Exercise: volume per atom and density across crystals that contain tin

Consider 9 crystals that contain tin. For each of them, volume per atom and density were calculated with LDA, using CP2K, and the results are collected in the table.

```
crystal        structure  volume per atom (Å³)  density (g/cm³)
CdSnAs2             Aem2                 27.27            5.799
NiCu4AgSn2            Pm                 14.01            9.753
Sn6Te5Se            C2/m                 29.68            6.663
SnO2                Pbcn                 11.49            7.262
Ni3Cu3Sn2           Pmm2                 12.67            9.895
SiGeSn2             Pmm2                 26.42            5.314
Sn3PbO4             I4mm                 17.24            7.553
Ag2Sn       antifluorite                 21.34            8.673
ZnSnAs2            P-4m2                 24.27            5.711
```

At the top of the range stands Sn6Te5Se, with a volume per atom of 29.68 Å³. At the bottom stands SnO2, with 11.49 Å³. Density and volume per atom tend to move in opposite directions here, a higher density mostly coming with a smaller volume per atom. NiCu4AgSn2 runs against this trend. Its density is higher than that of SnO2 (9.753 g/cm³ against 7.262 g/cm³), yet its volume per atom is larger (14.01 Å³ against 11.49 Å³). The heavier atoms of NiCu4AgSn2 explain the result: their mean mass is 82 u, compared with 50 u for SnO2. Density being mean atomic mass over volume per atom, NiCu4AgSn2 ends up denser although each atom takes up more room.